### Computed gap between filled and empty levels and defect formation energy in point defects in crystals that contain sulfur

The table below lists the gap between filled and empty levels and defect formation energy of 12 point defects in crystals that contain sulfur. I calculated all values with PBE+D3(BJ) in ABINIT 10.8.3.

```
crystal,crystal structure,defect,gap between filled and empty levels (eV),defect formation energy (eV)
Al4TeSe2S,P3m1,"Te vacancy, cell of 31 atoms",0.68,1.805
Se5S,C2,"S-on-Se antisite (site 2 of 3), cell of 36 atoms",0.63,0.010
Bi4Te3S3,Cm,"S vacancy (site 2 of 3), cell of 29 atoms",0.56,2.218
Sn3Se5S,P3m1,"S-on-Se antisite (site 2 of 5), cell of 36 atoms",0.51,-0.269
SnSeS,P6_3mc,"S-on-Se antisite, +1.6% biaxial strain in the (0001) plane, cell of 24 atoms",0.47,-0.240
Sn4Se3S5,Cm,"S vacancy (site 5 of 5), cell of 23 atoms",0.42,1.707
Ga4Te3S,P3m1,"Te-on-S antisite, −2% biaxial strain in the (0001) plane, cell of 32 atoms",0.35,0.593
Ga4TeSeS2,R3m,"S-on-Se antisite, cell of 32 atoms",0.30,-0.306
Ga4Te2SeS,P3m1,"Te vacancy (site 1 of 2), cell of 31 atoms",0.14,2.094
BiSCl,Pnma,"H interstitial, cell of 25 atoms",0.00,1.052
InSb3S6,R3m,"S-on-Sb antisite (site 2 of 3), cell of 30 atoms",0.00,1.554
Al2SeS,P-6m2,"Al vacancy (next to 1 Al and 3 S), +1.5% biaxial strain in the (0001) plane, cell of 31 atoms",0.00,2.735
```

I find no clear connection between defect formation energy and gap between filled and empty levels among these crystals. Each defect is neutral, and its energy counts atoms as exchanged with the pure elements.